The table lists the mean nearest-neighbour distance and band gap of 14 crystals that contain sulfur, calculated with PBE in Quantum ESPRESSO.

<table>
<tr><th>crystal</th><th>structure</th><th>mean nearest-neighbour distance (Å)</th><th>band gap (eV)</th></tr>
<tr><td>KOs2S6</td><td>Fd-3m</td><td>2.47</td><td>0.0</td></tr>
<tr><td>Sn2SN</td><td>P4/mmm</td><td>2.70</td><td>0.0</td></tr>
<tr><td>MnCrS2</td><td>P4/mmm</td><td>2.53</td><td>0.0</td></tr>
<tr><td>BaCa2PbS</td><td>P4/mmm</td><td>3.00</td><td>0.0</td></tr>
<tr><td>ZnS</td><td>rock salt</td><td>2.55</td><td>0.0</td></tr>
<tr><td>Zr2HfTiS8</td><td>C222</td><td>2.48</td><td>0.2</td></tr>
<tr><td>Cs2Zn3SN2</td><td>P6/mmm</td><td>2.49</td><td>0.3</td></tr>
<tr><td>Mg3Hg3Se5S</td><td>Cm</td><td>2.58</td><td>0.3</td></tr>
<tr><td>Cd5HgSe3S3</td><td>Pm</td><td>2.60</td><td>0.4</td></tr>
<tr><td>ZnCdSeS</td><td>Pmm2</td><td>2.46</td><td>0.9</td></tr>
<tr><td>Li2AsPS6</td><td>Cm</td><td>2.18</td><td>1.4</td></tr>
<tr><td>HgSO4</td><td>F-43m</td><td>1.61</td><td>1.4</td></tr>
<tr><td>Mg2Zn3SeS4</td><td>R3m</td><td>2.40</td><td>1.8</td></tr>
<tr><td>Al2S3</td><td>R-3c</td><td>2.39</td><td>2.5</td></tr>
</table>

BaCa2PbS has the largest mean nearest-neighbour distance in the table, at 3.00 Å, while HgSO4 has the smallest, at 1.61 Å. Where the mean nearest-neighbour distance is larger, the band gap is usually smaller, although the relation is not strict. Cd5HgSe3S3 and KOs2S6 run against this trend. The mean nearest-neighbour distance of Cd5HgSe3S3 is larger (2.60 Å versus 2.47 Å), while its band gap is larger (0.4 eV versus 0.0 eV).